Crystals of space group Aem2: volume per atom, formation energy and density

The following table holds calculated values. It gives the volume per atom, formation energy and density for 6 crystals of space group Aem2. The calculations used PBEsol in VASP 6.6.1. The column for mean atomic mass needs no calculation. It is taken from the chemical formula.

```json
[
  {"crystal": "CdSiAs2", "volume per atom (Å³)": 23.997, "mean atomic mass (u)": 72.6, "formation energy (eV/atom)": -0.052, "density (g/cm³)": 5.02},
  {"crystal": "CdGeAs2", "volume per atom (Å³)": 25.238, "mean atomic mass (u)": 83.7, "formation energy (eV/atom)": -0.020, "density (g/cm³)": 5.51},
  {"crystal": "Al2CuAgTe4", "volume per atom (Å³)": 28.507, "mean atomic mass (u)": 92.0, "formation energy (eV/atom)": -0.253, "density (g/cm³)": 5.36},
  {"crystal": "CdSnAs2", "volume per atom (Å³)": 28.158, "mean atomic mass (u)": 95.2, "formation energy (eV/atom)": -0.063, "density (g/cm³)": 5.62},
  {"crystal": "CdPbAs2", "volume per atom (Å³)": 29.624, "mean atomic mass (u)": 117.4, "formation energy (eV/atom)": 0.089, "density (g/cm³)": 6.58},
  {"crystal": "SrHfBi2Sb2", "volume per atom (Å³)": 29.216, "mean atomic mass (u)": 154.6, "formation energy (eV/atom)": -0.318, "density (g/cm³)": 8.79}
]
```

The density ranges from 5.02 g/cm³ for CdSiAs2 to 8.79 g/cm³ for SrHfBi2Sb2. The table shows a tendency. The density mostly grows with the mean atomic mass. Al2CuAgTe4 and CdGeAs2 form an exception. Al2CuAgTe4 has the higher mean atomic mass of the two, with 92.0 u against 83.7 u. Its density, however, is lower, with 5.36 g/cm³ against 5.51 g/cm³. In the series CdSiAs2 5.02 g/cm³, CdGeAs2 5.51 g/cm³, CdSnAs2 5.62 g/cm³, CdPbAs2 6.58 g/cm³, one element is replaced by the next one down its group. The density increases with each step.